For 6 crystals of space group P1 that contain nitrogen, the lattice parameter b, lattice parameter a and effective hole mass given below were obtained from PBE calculations performed in GPAW.

| crystal | b (Å) | a (Å) | hole mass (mₑ) |
|---|---|---|---|
| Si9Ge3N16 | 7.95 | 5.7565 | 1.51 |
| HfSiGe2N4O2 | 5.74 | 5.2349 | 3.77 |
| Zn4Si2GeSnN8 | 5.48 | 5.2322 | 0.62 |
| HfSi2GeN4O2 | 5.55 | 5.1945 | 1.55 |
| Mg4SiGe3N8 | 5.50 | 5.1822 | 1.81 |
| Mg4Si3GeN8 | 5.38 | 5.0842 | 1.60 |

For the majority of entries, a larger lattice parameter a is accompanied by a larger lattice parameter b. The tendency does not hold for Zn4Si2GeSnN8 relative to HfSi2GeN4O2: with 5.2322 Å against 5.1945 Å, Zn4Si2GeSnN8 has the larger lattice parameter a, but its lattice parameter b of 5.48 Å is smaller than that of HfSi2GeN4O2, 5.55 Å. The lattice parameter a of Si9Ge3N16, 5.7565 Å, is the largest lattice parameter a in the set. At the other end lies Mg4Si3GeN8, with 5.0842 Å.